Calculated minimum direct gap, electron affinity and ionisation energy of films that contain selenium

Using SIESTA 5.4.2 and PBEsol, we calculated the minimum direct gap, electron affinity and ionisation energy for 13 films that contain selenium, and the table shows the results. The crystal structures were relaxed beforehand with PBE, a different method from the one used for these values.

```json
[
  {"crystal": "Zn2Cd3Se3S2(010)", "crystal structure": "Cm", "film": "4.2 Å", "minimum direct gap (eV)": 2.42, "electron affinity (eV)": 3.6, "ionisation energy (eV)": 6.02},
  {"crystal": "Mg4TeSe3(11-20)", "crystal structure": "R3m", "film": "6.5 Å", "minimum direct gap (eV)": 2.45, "electron affinity (eV)": 3.2, "ionisation energy (eV)": 5.55},
  {"crystal": "GeSn2Te2Se(11-20)", "crystal structure": "P3m1", "film": "4.3 Å", "minimum direct gap (eV)": 1.07, "electron affinity (eV)": 3.8, "ionisation energy (eV)": 4.78},
  {"crystal": "MgZn4Te4Se(100)", "crystal structure": "Imm2", "film": "6.5 Å", "minimum direct gap (eV)": 1.62, "electron affinity (eV)": 3.6, "ionisation energy (eV)": 5.26},
  {"crystal": "Zn4CdSe5(100)", "crystal structure": "I-4m2", "film": "4.1 Å", "minimum direct gap (eV)": 2.41, "electron affinity (eV)": 3.4, "ionisation energy (eV)": 5.84},
  {"crystal": "Mg2SeS(11-20)", "crystal structure": "P3m1", "film": "4.1 Å", "minimum direct gap (eV)": 3.04, "electron affinity (eV)": 3.0, "ionisation energy (eV)": 6.02},
  {"crystal": "Ge2SnTe2Se(11-20)", "crystal structure": "P3m1", "film": "8.5 Å", "minimum direct gap (eV)": 0.88, "electron affinity (eV)": 4.1, "ionisation energy (eV)": 4.82},
  {"crystal": "Zn4CdSeS4(11-20)", "crystal structure": "R3m", "film": "5.9 Å", "minimum direct gap (eV)": 2.42, "electron affinity (eV)": 3.7, "ionisation energy (eV)": 6.07},
  {"crystal": "SnPb4Se3S2(11-20)", "crystal structure": "R-3m", "film": "4.3 Å", "minimum direct gap (eV)": 1.45, "electron affinity (eV)": 3.1, "ionisation energy (eV)": 4.59},
  {"crystal": "Ag2Se(001)", "crystal structure": "P2_12_12_1", "film": "3.8 Å", "minimum direct gap (eV)": 0.98, "electron affinity (eV)": 4.0, "ionisation energy (eV)": 4.67},
  {"crystal": "La4Se3N2(100)", "crystal structure": "Pnnm", "film": "7.2 Å", "minimum direct gap (eV)": 1.42, "electron affinity (eV)": 3.6, "ionisation energy (eV)": 4.99},
  {"crystal": "PbSeO3(001)", "crystal structure": "P2_1/m", "film": "12.8 Å", "minimum direct gap (eV)": 3.17, "electron affinity (eV)": 2.7, "ionisation energy (eV)": 5.82},
  {"crystal": "ZnCdSeS(11-20)", "crystal structure": "P3m1", "film": "8.2 Å", "minimum direct gap (eV)": 1.96, "electron affinity (eV)": 4.0, "ionisation energy (eV)": 5.98}
]
```

No crystal in the table exceeds the minimum direct gap of PbSeO3(001), at 3.17 eV, and none falls below that of Ge2SnTe2Se(11-20), at 0.88 eV. Crystals with a higher ionisation energy tend to have a larger minimum direct gap as well, though not in every case. Zn2Cd3Se3S2(010) and PbSeO3(001) go against this trend. Zn2Cd3Se3S2(010) has the higher ionisation energy (6.02 eV against 5.82 eV), yet its minimum direct gap is smaller, at 2.42 eV against 3.17 eV.